The table lists the lattice parameter a, minimum optical phonon frequency, electronic permittivity and birefringence of 7 crystals of space group I-42m, calculated with r2SCAN+D4 in the unnamed plane-wave code.

```
crystal,a (Å),min. optical phonon at Γ (cm⁻¹),electronic relative permittivity,"birefringence, extraordinary less ordinary index"
KMg2InS4,6.56,89.7,4.192,-0.04
Mg2InAgS4,5.78,58.2,4.833,-0.03
LiMg2InS4,5.67,107.1,4.167,0.03
Be2InCuS4,5.12,110.7,6.129,0.06
Be2GaCuS4,5.06,127.7,6.008,0.02
Ga4CN2O,4.51,171.6,5.742,0.00
Al4CN2O,4.38,317.6,4.612,-0.01
```

Crystals with a larger lattice parameter a mostly have a lower minimum optical phonon frequency. KMg2InS4 is an exception: its lattice parameter a is larger than that of Mg2InAgS4 (6.56 Å against 5.78 Å), yet its minimum optical phonon frequency is higher (89.7 cm⁻¹ against 58.2 cm⁻¹). The largest lattice parameter a belongs to KMg2InS4 (6.56 Å), the smallest lattice parameter a to Al4CN2O (4.38 Å).